# Table of mean nearest-neighbour distance, Young's modulus and elastic constant C44 for crystals of four elements

The table below gives the mean nearest-neighbour distance, Young's modulus and elastic constant C44 of 10 crystals of four elements, all calculated with SevenNet-0 in SevenNet.

```
crystal	structure	mean nearest-neighbour distance (Å)	Young's modulus (GPa)	C44 (GPa)
CaYPS	P4/mmm	2.841	98	33
TiTaCo3Ru3	P-4m2	2.628	108	54
LaLuY2O6	P3m1	2.308	77	61
Cs2LuTa2O8	P4/mmm	2.294	57	4
TiTaSiC	R3m	2.276	188	83
Tl2AgAuO4	P-6m2	2.139	46	6
Pb3BPO3	P6_3/mmc	2.064	55	16
Hf2SiGeO8	I-4	1.798	241	75
Hf2SiGeO8	I-4m2	1.772	234	80
HfSi2SnO8	I-4	1.746	227	68
```

There is a general tendency for the Young's modulus to be higher in crystals with a higher elastic constant C44. One exception is TiTaSiC: its elastic constant C44 of 83 GPa is higher than the 75 GPa of Hf2SiGeO8 (I-4), but its Young's modulus, 188 GPa, is lower than that of Hf2SiGeO8 (I-4), 241 GPa. Among the entries, 4 crystals contain silicon. Their mean Young's modulus is 222 GPa, while that of the others is 74 GPa. The Young's modulus ranges from 46 GPa for Tl2AgAuO4 to 241 GPa for Hf2SiGeO8 (I-4). Calculations of this kind do not show whether all of these crystals can be made, and some exist only on paper.